**Calculated densities of states at the Fermi level of crystals that contain carbon**

Take 16 crystals that contain carbon. Their densities of states at the Fermi level, as listed below, were obtained from PBE calculations in CP2K 2026.2. The mean atomic mass needs no calculation of this kind. You can read it off the formula.

| crystal | structure | mean atomic mass (u) | DOS at the Fermi level (states/eV per atom) |
|---|---|---|---|
| Fe4C | Pm-3m | 47.08 | 1.26 |
| Pd4C | Pm-3m | 87.54 | 0.87 |
| MoC2 | I4/mmm | 39.99 | 0.60 |
| TaNbC2 | P-6m2 | 74.47 | 0.45 |
| NbW2C3 | P-3m1 | 82.77 | 0.43 |
| NbC | rock salt | 52.46 | 0.38 |
| Ta2NbC3 | P-3m1 | 81.81 | 0.29 |
| Al4GeC2 | R3m | 29.23 | 0.24 |
| Si2GeC | P3m1 | 35.20 | 0.23 |
| Al4SnC2 | R3m | 35.81 | 0.21 |
| Sc2Zn2P2C | P-6m2 | 42.09 | 0.19 |
| Si2Sn3C3 | P3m1 | 56.04 | 0.19 |
| SiC | rock salt | 20.05 | 0.16 |
| ZrC | NiAs type | 51.62 | 0.15 |
| Ge3Sn4C | P-43m | 88.09 | 0.13 |
| Sc2Cd2P2C | P-6m2 | 55.53 | 0.09 |

For these crystals, the mean atomic mass and the density of states at the Fermi level show no clear link. Take Pd4C and Ge3Sn4C. The mean atomic mass barely differs, 87.54 u versus 88.09 u. The density of states at the Fermi level does differ, 0.87 states/eV per atom versus 0.13 states/eV per atom.